# Survey of films with (100) faces with respect to surface energy, ionisation energy and minimum direct gap

Calculations with PBEsol in VASP were carried out for 9 films with (100) faces. The table gives the resulting surface energy, ionisation energy and minimum direct gap.

```json
[
  {"crystal": "Al2O3(100)", "crystal structure": "C2/m", "film": "17.2 Å", "surface energy (J/m²)": 0.8, "ionisation energy (eV)": 6.86, "minimum direct gap (eV)": 4.56},
  {"crystal": "GaAlN2(100)", "crystal structure": "P-4m2", "film": "11.0 Å", "surface energy (J/m²)": 2.2, "ionisation energy (eV)": 5.68, "minimum direct gap (eV)": 2.22},
  {"crystal": "Ga2SeS(100)", "crystal structure": "Pmn2_1", "film": "7.5 Å", "surface energy (J/m²)": 0.5, "ionisation energy (eV)": 5.72, "minimum direct gap (eV)": 1.34},
  {"crystal": "Cd5Te4Se(100)", "crystal structure": "I-4m2", "film": "6.8 Å", "surface energy (J/m²)": 0.3, "ionisation energy (eV)": 5.27, "minimum direct gap (eV)": 1.30},
  {"crystal": "SnPb2TeSe2(100)", "crystal structure": "Imm2", "film": "4.4 Å", "surface energy (J/m²)": 0.2, "ionisation energy (eV)": 4.56, "minimum direct gap (eV)": 1.03},
  {"crystal": "AlIn2P3(100)", "crystal structure": "I-4m2", "film": "6.1 Å", "surface energy (J/m²)": 0.8, "ionisation energy (eV)": 5.31, "minimum direct gap (eV)": 0.79},
  {"crystal": "Ga3SbAs2(100)", "crystal structure": "C2", "film": "18.5 Å", "surface energy (J/m²)": 0.6, "ionisation energy (eV)": 4.72, "minimum direct gap (eV)": 0.56},
  {"crystal": "GaAlAs2(100)", "crystal structure": "Pmn2_1", "film": "6.0 Å", "surface energy (J/m²)": 0.8, "ionisation energy (eV)": 5.23, "minimum direct gap (eV)": 0.25},
  {"crystal": "Sr4MgZnN4(100)", "crystal structure": "Cmmm", "film": "10.8 Å", "surface energy (J/m²)": 0.5, "ionisation energy (eV)": 3.12, "minimum direct gap (eV)": 0.19}
]
```

The minimum direct gap ranges from 0.19 eV for Sr4MgZnN4(100) to 4.56 eV for Al2O3(100). There is a general tendency for the minimum direct gap to be larger in crystals with a higher ionisation energy. Not every pair follows the trend, however. GaAlAs2(100) has a higher ionisation energy than SnPb2TeSe2(100), with 5.23 eV compared with 4.56 eV, but its minimum direct gap of 0.25 eV is smaller than the 1.03 eV of SnPb2TeSe2(100).